**Mean nearest-neighbour distance and surface energy of films with (001) faces that contain oxygen**

This table holds 6 films with (001) faces that contain oxygen. The mean nearest-neighbour distance and surface energy shown for each were calculated with rigid-ion Morse in LAMMPS 22 Jul 2025.

```
crystal        crystal structure    film  mean nearest-neighbour distance (Å)  surface energy (J/m²)
Ba2SnO4(001)              I4/mmm  20.2 Å                                2.260                   0.62
CaO(001)               rock salt  14.2 Å                                2.387                   0.81
TiO2(001)               I4_1/amd   9.6 Å                                1.920                   1.31
SrZrO3(001)                 Pnma  11.5 Å                                2.163                   1.86
GeSnO4(001)               P2_1/c   7.7 Å                                1.864                   1.95
Mg3Zn2O5(001)               Immm  22.7 Å                                2.074                   1.96
```

Of all entries, Mg3Zn2O5(001) has the highest surface energy, at 1.96 J/m², and Ba2SnO4(001) the lowest, at 0.62 J/m². In most cases, the crystals whose mean nearest-neighbour distance is larger are those whose surface energy is lower. Among the exceptions I count CaO(001) and Ba2SnO4(001). Here the crystal with the larger mean nearest-neighbour distance, CaO(001) (2.387 Å against 2.260 Å), has the higher surface energy (0.81 J/m² against 0.62 J/m²).